Calculations with r2SCAN in the unnamed plane-wave code gave the band gap and density of 11 crystals that contain lutetium, which are collected in the table below. The mean atomic mass was determined from the chemical formula and not from the calculations.

| crystal | structure | band gap (eV) | density (g/cm³) | mean atomic mass (u) |
|---|---|---|---|---|
| LuAu2 | cubic Laves | 0.00 | 15.585 | 190 |
| LuRh3B2 | P6/mmm | 0.00 | 10.872 | 84 |
| LuGaO3 | R-3c | 4.65 | 9.070 | 59 |
| Lu2VBiO8 | I-4 | 2.14 | 8.441 | 61 |
| LuTaS2 | P-6m2 | 0.00 | 8.342 | 105 |
| RbLuAg8Sb4 | C2/m | 0.00 | 8.310 | 115 |
| LaLuO3 | P3m1 | 4.52 | 8.236 | 72 |
| LuGaIn2O6 | R3 | 2.74 | 7.836 | 57 |
| LuB2C2 | P4/mbm | 0.00 | 7.562 | 44 |
| LaLuAl2O6 | I-42m | 4.37 | 7.405 | 46 |
| LuScAlGaO6 | R3 | 5.35 | 6.556 | 41 |

The density ranged from 6.556 g/cm³ for LuScAlGaO6 to 15.585 g/cm³ for LuAu2. Crystals with a higher density tended to have a higher mean atomic mass as well.

Compared with RbLuAg8Sb4, LuGaO3 had a higher density, 9.070 g/cm³ against 8.310 g/cm³, and yet a lower mean atomic mass, 59 u against 115 u, contrary to the tendency. The heavier atoms of RbLuAg8Sb4 did not make it denser than LuGaO3, because its volume per atom of 23.0 Å³ exceeded the 10.7 Å³ of LuGaO3 by enough to outweigh the extra mass.